**Crystals that contain aluminium: volume per atom and density**

For this exercise I calculated the volume per atom and density of 13 crystals that contain aluminium with PBE, running VASP, and collected the results in the table below. I did not calculate the mean atomic mass. It comes directly from the chemical formula.

| crystal | volume per atom (Å³) | density (g/cm³) | mean atomic mass (u) |
|---|---|---|---|
| GaAl3As4 (Pm-3m) | 18.94 | 4.9 | 56.3 |
| TaAl5B (P-3m1) | 15.50 | 5.0 | 46.7 |
| AlB2As3 (P6/mmm) | 15.74 | 4.8 | 45.6 |
| Al2C3 (Pm-3m) | 11.93 | 2.5 | 18.0 |
| AlAs2 (R-3m) | 20.16 | 4.9 | 58.9 |
| LiBeAl (P3m1) | 13.56 | 1.8 | 14.3 |
| Al2NF3 (P-3m1) | 9.23 | 3.7 | 20.8 |
| AlB2H2 (Cmmm) | 7.53 | 2.2 | 10.1 |
| Al4N3 (P3m1) | 11.75 | 3.0 | 21.4 |
| AlGa2Sb3 (P-6m2) | 24.26 | 6.1 | 88.6 |
| TaAlO3 (P6_3/mmc) | 10.51 | 8.1 | 51.2 |
| Al2GaAs3 (I-4m2) | 23.59 | 4.1 | 58.1 |
| AlBSb2 (R3m) | 24.23 | 4.8 | 70.3 |

No crystal in the table has a density above that of TaAlO3 (8.1 g/cm³) or below that of LiBeAl (1.8 g/cm³). As a rule, where the density is higher, the mean atomic mass is higher too.

Among the exceptions I count TaAlO3 and AlBSb2. Here the crystal with the higher density, TaAlO3 (8.1 g/cm³ against 4.8 g/cm³), has the lower mean atomic mass (51.2 u against 70.3 u). AlBSb2 is less dense than TaAlO3 even though its atoms are heavier. The reason is that they take up more room: 24.23 Å³ per atom against 10.51 Å³. Since density is the mean atomic mass divided by the volume per atom, this explains it fully.